## Results on band gaps for crystals that contain gallium

Calculations with VASP at the B3LYP level have now been completed for 9 crystals that contain gallium, and the table gives their band gaps. Before these calculations, all structures were relaxed with LDA. Mean atomic masses were taken from the formulas, not from the calculations.

```
crystal,mean atomic mass (u),band gap (eV)
GaInAsP (R3m),72.6,1.1
GaInCu2O4 (P2/m),47.0,2.6
Al3GaAsP3 (R3m),39.8,2.7
AlGaInN3 (P2_1),42.3,3.5
ScAlGa2In2N6 (P1),43.8,3.6
ScGaInN3 (P2_1),45.3,3.9
AlGa2N3 (P3m1),34.7,4.3
ScAlGaInO6 (R3),35.2,5.5
ScAl2GaO6 (R3),26.5,7.0
```

Where the band gap is larger, the mean atomic mass is usually lower. Against this trend, ScGaInN3 has a larger band gap than Al3GaAsP3 (3.9 eV and 2.7 eV), but its mean atomic mass of 45.3 u is higher than the 39.8 u of Al3GaAsP3. At 7.0 eV, the band gap of ScAl2GaO6 is the largest in the set, while GaInAsP comes lowest with 1.1 eV. On average, the band gap comes to 5.0 eV for the 4 crystals that contain scandium, against 2.8 eV for the rest.